# Results for arsenic vacancies in crystals that contain arsenic: defect formation energy and maximum gap near the Fermi level

We calculated defect formation energy and maximum gap near the Fermi level for 6 arsenic vacancies in crystals that contain arsenic. The method was LDA and the program was Quantum ESPRESSO. The results are collected in the table below.

```
crystal    crystal structure                                                                  defect  defect formation energy (eV)  max. gap near the Fermi level (eV)
AlAs                wurtzite                                            As vacancy, cell of 35 atoms                           3.1                                0.68
Al4GaAs5                Imm2                    As vacancy (next to 2 Al and 2 Ga), cell of 29 atoms                           3.7                                0.53
GaInAsP                  R3m  As vacancy, +1.5% biaxial strain in the (0001) plane, cell of 27 atoms                           2.0                                0.49
GaIn2As3               I-4m2                    As vacancy (next to 2 Ga and 2 In), cell of 29 atoms                           2.6                                0.46
InAs             zinc blende                                            As vacancy, cell of 31 atoms                           2.6                                0.29
Al3Ga4As7                 Cm                              As vacancy (site 4 of 7), cell of 27 atoms                           3.2                                0.23
```

For the defect formation energy, the two ends of the range are the As vacancy in Al4GaAs5 and the As vacancy in GaInAsP. The As vacancy in Al4GaAs5 sits at the top with 3.7 eV, and the As vacancy in GaInAsP sits at the bottom with 2.0 eV. The maximum gap near the Fermi level does not follow the defect formation energy in any obvious way. Neither one rises or falls with the other across the table. It helps to look at a subset. Among the crystals, 3 contain indium. Their mean defect formation energy is 2.4 eV, against 3.3 eV for the remaining ones.